In the table that follows, each of 7 crystals with the half-Heusler structure is listed with its band gap, mean nearest-neighbour distance and density, as calculated in Quantum ESPRESSO 7.5 with revPBE.

| crystal | band gap (eV) | mean nearest-neighbour distance (Å) | density (g/cm³) |
|---|---|---|---|
| TiCoSb | 1.05 | 2.567 | 7.29 |
| MnAuSb | 0.00 | 2.821 | 8.98 |
| ZrPdSn | 0.47 | 2.780 | 7.94 |
| MnPtSb | 0.00 | 2.721 | 9.95 |
| MnNiSb | 0.00 | 2.587 | 7.33 |
| YPtBi | 0.00 | 2.935 | 10.52 |
| HfPdSn | 0.36 | 2.774 | 10.20 |

The density ranges from 7.29 g/cm³ for TiCoSb up to 10.52 g/cm³ for YPtBi. The density and the mean nearest-neighbour distance tend to rise together: where the density is higher, the mean nearest-neighbour distance is usually larger too. MnPtSb and ZrPdSn go against this tendency. MnPtSb has the higher density (9.95 g/cm³ against 7.94 g/cm³), yet its mean nearest-neighbour distance is smaller: 2.721 Å against 2.780 Å. The 4 crystals that contain antimony have a mean density of 8.39 g/cm³, while the others average 9.55 g/cm³.